# Crystals that contain antimony: bulk modulus and mean nearest-neighbour distance

Calculations with PET-OMAD-S in UPET give the bulk modulus and mean nearest-neighbour distance of the 15 crystals that contain antimony shown in the table. The mean atomic mass follows from the formula alone and is not computed.

| crystal | structure | bulk modulus (GPa) | mean nearest-neighbour distance (Å) | mean atomic mass (u) |
|---|---|---|---|---|
| Ga4SbAsP2 | Cm | 65.7 | 2.40 | 67.19 |
| Al3Ga3Sb2As4 | Pm | 58.5 | 2.49 | 69.44 |
| Al5In2Sb2As5 | R3m | 56.5 | 2.53 | 70.19 |
| Al7InSb7As | Cm | 50.9 | 2.61 | 76.93 |
| Al3Ga2Sb4As | Cm | 52.1 | 2.58 | 78.24 |
| Al2Ga2Sb3As | Fmm2 | 54.0 | 2.54 | 79.20 |
| ZnSiSb2 | I-42d | 51.6 | 2.60 | 84.25 |
| Al3InSb4 | R3m | 48.7 | 2.68 | 85.35 |
| AlGa3Sb4 | R3m | 48.3 | 2.65 | 90.40 |
| AlGa2In2Sb5 | R3m | 43.4 | 2.69 | 100.49 |
| LaSb2As3 | P-6m2 | 63.7 | 2.92 | 101.20 |
| GeSn3Sb4 | P-3m1 | 54.8 | 2.99 | 114.47 |
| In3SbTe5Se | Cm | 35.5 | 2.86 | 118.32 |
| TaNb3Sb4 | Pmm2 | 136.2 | 2.77 | 118.34 |
| Ag3AuPd3Sb | Pmmm | 142.5 | 2.78 | 120.20 |

Knowing the mean nearest-neighbour distance of a crystal in this table says little about its bulk modulus. The bulk modulus ranges from 35.5 GPa for In3SbTe5Se to 142.5 GPa for Ag3AuPd3Sb.